For 10 crystals of space group Cmmm, the volume per atom and electron–phonon coupling constant were calculated with r2SCAN. The calculations were run in the unnamed code, and the results are collected in the table.

| crystal | volume per atom (Å³) | electron–phonon coupling λ |
|---|---|---|
| TaNbMo4 | 16.337 | 0.2 |
| ZrTi3C4 | 10.904 | 0.2 |
| TiTaMo4 | 16.005 | 0.2 |
| Al3RhRu2 | 13.225 | 0.3 |
| NbW | 16.763 | 0.3 |
| Al3CuRu2 | 13.107 | 0.4 |
| Hf4C3O | 12.310 | 0.4 |
| Al7Ir | 15.019 | 0.5 |
| V4C3 | 9.861 | 0.5 |
| Ta5Mo | 17.600 | 0.8 |

Of all crystals in the table, V4C3 has the smallest volume per atom (9.861 Å³) and Ta5Mo the largest (17.600 Å³). Between electron–phonon coupling constant and volume per atom, no clear connection can be made out for these crystals. The 3 crystals that contain carbon have a mean volume per atom of 11.025 Å³, the others one of 15.437 Å³.